Computed density and formation energy, crystals of three elements

The table lists the density and formation energy of 7 crystals of three elements, calculated with LAK in VASP 6.6.1.

| crystal | structure | density (g/cm³) | formation energy (eV/atom) |
|---|---|---|---|
| LaTaO4 | Cmmm | 7.03 | -3.3910 |
| MgPb3S4 | Pm-3m | 6.11 | -0.8327 |
| Na2WO4 | spinel | 5.24 | -2.4437 |
| Sr2Ti2O5 | P4/mmm | 4.83 | -3.2195 |
| CsZnAs | P-6m2 | 4.70 | -0.5781 |
| NaZnAs | half-Heusler | 4.31 | -0.4127 |
| Si4Ge3Sn | Pmm2 | 3.96 | 0.0834 |

Crystals with higher densities mostly have lower formation energies. The trend does not always hold. MgPb3S4 has a higher density than Sr2Ti2O5 (6.11 g/cm³ against 4.83 g/cm³), yet its formation energy is higher: -0.8327 eV/atom compared with -3.2195 eV/atom.

Si4Ge3Sn and LaTaO4 mark the two ends of the range in formation energy, with 0.0834 eV/atom and -3.3910 eV/atom. The 3 crystals that contain oxygen have a mean formation energy of -3.0181 eV/atom, the others one of -0.4350 eV/atom.